Crystals that contain hydrogen: formation energy and minimum direct gap

For 9 crystals that contain hydrogen, the table gives the formation energy and minimum direct gap obtained from PBEsol calculations in Quantum ESPRESSO. The mean atomic mass is not a calculated result but follows from the formula.

```
crystal    structure  mean atomic mass (u)  formation energy (eV/atom)  minimum direct gap (eV)
NaH2IO2         Cmcm                  30.7                     -0.2210                      2.5
Sr3ReH7     P6_3/mmc                  41.5                     -0.4697                      0.9
BaSrH4        P4/mmm                  38.2                     -0.5253                      0.8
KLiH2Se2       P-4m2                  34.3                     -0.5292                      2.3
SrCaLi2H6     P4/mmm                  14.8                     -0.5511                      1.3
RbHS          P2_1/m                  39.5                     -0.7993                      3.0
CaHCl       P6_3/mmc                  25.5                     -1.5252                      3.4
AlHO2           Pa-3                  15.0                     -2.2520                      5.4
CaLiSiHO4       P2_1                  17.5                     -2.5697                      5.2
```

Crystals with a higher formation energy mostly have a smaller minimum direct gap. With a formation energy of -0.2210 eV/atom, NaH2IO2 exceeds BaSrH4 (-0.5253 eV/atom) in this respect, yet the minimum direct gap of NaH2IO2, 2.5 eV, is larger than that of BaSrH4, 0.8 eV. Averaged over the 3 crystals that contain strontium, the minimum direct gap comes to 1.0 eV. For the others the mean is 3.6 eV. The minimum direct gap ranges from 0.8 eV for BaSrH4 to 5.4 eV for AlHO2.